Change in volume per atom and maximum gap near the Fermi level in point defects in crystals that contain cadmium

Calculations with r2SCAN, performed in VASP, provide the change in volume per atom and maximum gap near the Fermi level of 20 point defects in crystals that contain cadmium, which are shown in the table.

```
crystal    crystal structure                                                                defect  change in volume (%)  max. gap near the Fermi level (eV)
CdAs2                 I4_122                                                                25% Bi                  7.25                                0.32
GaCdSbSe                 R3m                                                                25% Ag                 -1.40                                0.58
BeCd3SeS3                R3m                                            Cl-doped, cell of 32 atoms                  0.73                                1.70
Zn4CdS5                I-4m2                                                                25% Li                  0.92                                2.54
SrCd2As2               P-3m1                                            La-doped, cell of 30 atoms                  0.10                                0.71
CdTe             zinc blende                                                                25% Si                 -6.54                                1.26
Zn2Cd3Te5               Imm2                                                                20% Cl                 -1.34                                0.61
RbScCdN2               P-4m2                                                                25% Ti                  0.50                                0.66
Mg2CdSe2S             Cmc2_1                                                              8.33% As                  0.26                                1.58
ZnCdHgS3                P3m1                                                              16.7% Ag                 -0.86                                0.77
HgCdTe2                P-4m2                                            Se-doped, cell of 32 atoms                 -1.16                                0.24
CdCu2SnS4              I-42m                                                              12.5% Mg                  2.60                                0.55
RbCdF3      cubic perovskite                                             K-doped, cell of 40 atoms                 -0.25                                3.89
Cd2SeS                  P3m1                                                               11.1% I                  2.57                                1.19
MgCdTe2                  R3m  P-doped, +0.75% biaxial strain in the (0001) plane, cell of 28 atoms                 -1.30                                1.77
CaCd2P2                P-3m1                                                               8.33% S                  0.60                                1.13
Cd3Te2Se                P3m1                                             P-doped, cell of 36 atoms                 -0.90                                0.82
ZnIn4CdO8              F-43m                                                               12.5% N                  0.68                                0.66
CdGeO3                  R-3c                                            Si-doped, cell of 40 atoms                 -1.41                                1.93
CdHg5Te6                  P1                                                              8.33% Bi                 -0.90                                0.56
```

In this set, K-doped RbCdF3 stands at the top in maximum gap near the Fermi level, with 3.89 eV, and Se-doped HgCdTe2 at the bottom, with 0.24 eV. Sorting the crystals by maximum gap near the Fermi level reveals no consistent pattern in their change in volume per atom.